Table 1 lists the density of states near the Fermi level, maximum shift of a host atom and defect formation energy of 10 point defects in crystals that contain tantalum. I calculated all values with r2SCAN+D3(BJ) in VASP.

| crystal | crystal structure | defect | DOS within 0.4 eV of the Fermi level (states/eV per atom) | max. shift of a host atom (Å) | defect formation energy (eV) |
|---|---|---|---|---|---|
| TaMoS4 | P-6m2 | Ta-on-Mo antisite, cell of 24 atoms | 0.447 | 0.025 | -0.708 |
| TiTa2MoS8 | Pmm2 | Mo-on-Ta antisite (site 2 of 2), cell of 24 atoms | 0.540 | 0.053 | 0.641 |
| Zr2HfTaSe8 | P2/m | Se vacancy (next to 2 Hf and 1 Zr), cell of 23 atoms | 0.458 | 0.063 | 4.085 |
| Ta2WMoS8 | Pmm2 | Ta vacancy (site 2 of 2), cell of 23 atoms | 0.471 | 0.087 | 6.980 |
| TaWSe3S | P3m1 | Ta vacancy, cell of 23 atoms | 0.224 | 0.099 | 3.991 |
| Ta2Se | P4/nmm | Ta vacancy (8-fold site), cell of 23 atoms | 0.439 | 0.119 | 1.030 |
| TaSnS4 | P-3m1 | Sn-on-S antisite (next to 3 Ta), cell of 24 atoms | 0.300 | 0.355 | 3.034 |
| TaWMo2S8 | P3m1 | S vacancy (site 2 of 8), cell of 35 atoms | 0.136 | 0.362 | 3.138 |
| TaSnSe4 | P-3m1 | Sn interstitial, cell of 25 atoms | 0.272 | 0.546 | 0.789 |
| Ta2Mo2Se7S | P3m1 | Ta vacancy (next to 3 S and 3 Se), cell of 35 atoms | 0.268 | 1.634 | 4.256 |

In this set, the density of states near the Fermi level is highest for the Mo-on-Ta antisite in TiTa2MoS8 and lowest for the S vacancy in TaWMo2S8, at 0.540 states/eV per atom and 0.136 states/eV per atom respectively. The maximum shift of a host atom and the density of states near the Fermi level broadly run against each other in this table. A larger maximum shift of a host atom usually comes with a lower density of states near the Fermi level. I find a departure from this tendency in the Ta vacancy in Ta2WMoS8 and the Ta-on-Mo antisite in TaMoS4. The maximum shift of a host atom is 0.087 Å for the Ta vacancy in Ta2WMoS8 and 0.025 Å for the Ta-on-Mo antisite in TaMoS4, so it is larger for the Ta vacancy in Ta2WMoS8, yet the density of states near the Fermi level of the Ta vacancy in Ta2WMoS8, 0.471 states/eV per atom, is higher than the 0.447 states/eV per atom of the Ta-on-Mo antisite in TaMoS4.

All defects are neutral, and their energies refer to atoms exchanged with the pure elements.